## Computed shear modulus, net spin moment per atom, formation energy and transverse speed of sound of selected crystals that contain vanadium

This table collects calculated shear modulus, net spin moment per atom, formation energy and transverse speed of sound for 11 crystals that contain vanadium. All values come from r2SCAN calculations carried out in the unnamed plane-wave code.

| crystal | structure | shear modulus (GPa) | net moment per atom (μB) | formation energy (eV/atom) | transverse speed of sound (km/s) |
|---|---|---|---|---|---|
| VAg3 | P4/mmm | 38 | 0.00 | 0.153 | 2.0 |
| VAu3 | P4/mmm | 39 | 0.00 | -0.137 | 1.6 |
| V2CrRh5 | Amm2 | 114 | 0.32 | -0.343 | 3.3 |
| VCrB4 | Pmma | 226 | 0.37 | -0.560 | 6.6 |
| Ti2VPt | Heusler | 71 | 0.25 | -0.605 | 2.8 |
| SrVNiAs2 | I-4m2 | 32 | 0.23 | -0.850 | 2.3 |
| Ca3VSe4 | Pm-3m | 39 | 0.00 | -1.906 | 3.1 |
| HfVSn2O8 | Immm | 103 | 0.08 | -2.487 | 3.8 |
| Mg2VO3 | C2/m | 126 | 0.00 | -2.720 | 5.4 |
| Ca3VO4 | Pm-3m | 89 | 0.00 | -2.901 | 4.8 |
| TiVO4 | Pmn2_1 | 48 | 0.17 | -2.913 | 3.4 |

On the whole, the shear modulus is higher where the transverse speed of sound is higher. Compared with VAu3, SrVNiAs2 has the higher transverse speed of sound (2.3 km/s against 1.6 km/s) and yet the lower shear modulus (32 GPa against 39 GPa). No crystal in the table exceeds the shear modulus of VCrB4, which is 226 GPa, and none falls below that of SrVNiAs2, which is 32 GPa.